We calculate the densities of states near the Fermi level of 17 crystals of four elements with WC in ABINIT 10.8.3, and the following table reports the results. A relaxation with r2SCAN precedes these calculations and fixes the crystal structures. The column of mean atomic masses follows from the formulas and owes nothing to the calculations.

| crystal | structure | mean atomic mass (u) | DOS within 0.2 eV of the Fermi level (states/eV per atom) |
|---|---|---|---|
| GeBi2Te2Se2 | R-3m | 129.1 | 0.42 |
| IrRu5WMo | Amm2 | 122.2 | 0.86 |
| GeSb2Te2Se2 | R-3m | 104.2 | 0.46 |
| Cu5IrWMo | Amm2 | 98.7 | 0.64 |
| GaAgTeSe | Cm | 96.0 | 0.40 |
| ZrHf2CN | R3m | 94.8 | 0.74 |
| Al4NiPt2Ir | Cmmm | 93.6 | 0.35 |
| Al4NiPt2Ru | Cmmm | 82.2 | 0.34 |
| HfTaNbC3 | P3m1 | 81.4 | 0.28 |
| ZrHfMo2N4 | Pmm2 | 64.7 | 0.31 |
| TaNbVC3 | P3m1 | 60.1 | 0.42 |
| HfVMo2N4 | Pmm2 | 59.7 | 0.32 |
| ZrMoCN | P3m1 | 53.3 | 0.75 |
| ZrNbCN | P4/mmm | 52.5 | 0.37 |
| BaSrNb2O6 | P4/mmm | 50.7 | 0.26 |
| Si3Ge2SnC2 | Cm | 46.5 | 0.24 |
| Sr2ZrRuO6 | I4/m | 46.4 | 0.28 |

Among these crystals, IrRu5WMo has the highest density of states near the Fermi level, 0.86 states/eV per atom, and Si3Ge2SnC2 the lowest, 0.24 states/eV per atom. The table shows a general tendency for the density of states near the Fermi level to rise as the mean atomic mass rises. GaAgTeSe and ZrMoCN depart from the trend. With a mean atomic mass of 96.0 u, GaAgTeSe exceeds ZrMoCN (53.3 u), yet the density of states near the Fermi level of GaAgTeSe, 0.40 states/eV per atom, is lower than that of ZrMoCN, 0.75 states/eV per atom. GaAgTeSe and ZrHf2CN have nearly the same mean atomic mass, 96.0 u and 94.8 u, yet their density of states near the Fermi level differs clearly: 0.40 states/eV per atom against 0.74 states/eV per atom.